# Calculated mean nearest-neighbour distance and band gap for crystals with the cubic perovskite structure

We calculated the mean nearest-neighbour distance and band gap of 6 crystals with the cubic perovskite structure with RPBE, using SIESTA 5.4.2. The results are listed below.

| crystal | mean nearest-neighbour distance (Å) | band gap (eV) |
|---|---|---|
| CaRuO3 | 2.14 | 0.0 |
| AlGaO3 | 2.00 | 0.0 |
| AlInO3 | 2.03 | 0.0 |
| SrHfO3 | 2.26 | 3.7 |
| KTaO3 | 2.19 | 2.0 |
| CaHfO3 | 2.24 | 3.7 |

The mean nearest-neighbour distance is largest for SrHfO3, at 2.26 Å, and smallest for AlGaO3, at 2.00 Å. The band gap and the mean nearest-neighbour distance tend to rise together: a larger band gap usually comes with a larger mean nearest-neighbour distance.